Computed elastic constant C11, Debye temperature, bulk modulus and density for a set of crystals of four elements

The following table reports the elastic constant C11, Debye temperature, bulk modulus and density of 19 crystals of four elements. All values were computed at the PET-OMat-S level with UPET.

```
crystal             C11 (GPa)  elastic Debye temperature (K)  bulk modulus (GPa)  density (g/cm³)
Cs2HfPCl (P-6m2)           46                            122               27.00             4.25
ZnCd5Te4Se2 (P3m1)         58                            172               38.13             5.43
Mg4TeSeS2 (P3m1)           67                            259               44.57             2.87
ZnAg2SiSe4 (I-4)           70                            210               51.17             5.21
Al5GaSb3As3 (P3m1)        101                            309               54.94             4.09
Li2FeCoAs2 (P-4m2)        134                            355               64.05             5.31
Zn2AlAgS4 (I-42m)          90                            317               66.99             3.91
Si4Ge4SnC (R3m)           109                            351               70.63             4.26
ScAlCdCu (F-43m)          100                            307               79.89             5.87
Li2MgMnPd4 (R-3m)         153                            296               92.39             7.39
Li2NbBiO6 (R3)            177                            481              103.53             5.91
Fe7CoNi5Pt (P4mm)         293                            446              131.71             9.72
MnFePd9Pt (P3m1)          245                            295              149.55            11.62
TaAlNiRu (P4mm)           254                            325              192.07            10.73
Zr2Hf2CN3 (R-3m)          423                            543              231.87            10.14
ZrHfNbN3 (I4mm)           447                            528              260.87             9.61
Ti3CrMoN5 (I4mm)          439                            643              266.67             6.29
CrW2MoN4 (P3m1)           532                            595              304.74            12.08
TaCr2WN2 (P4mm)           509                            512              305.11            12.49
```

The data suggest that the elastic constant C11 is generally higher in crystals whose bulk modulus is higher. An exception is ScAlCdCu: its bulk modulus (79.89 GPa) is higher than that of Li2FeCoAs2 (64.05 GPa), yet its elastic constant C11 (100 GPa) is lower than that of Li2FeCoAs2 (134 GPa). Among the crystals considered, TaCr2WN2 has the highest bulk modulus (305.11 GPa) and Cs2HfPCl the lowest (27.00 GPa). The 5 crystals that contain nitrogen have a mean bulk modulus of 273.85 GPa, compared with 83.33 GPa for the remainder.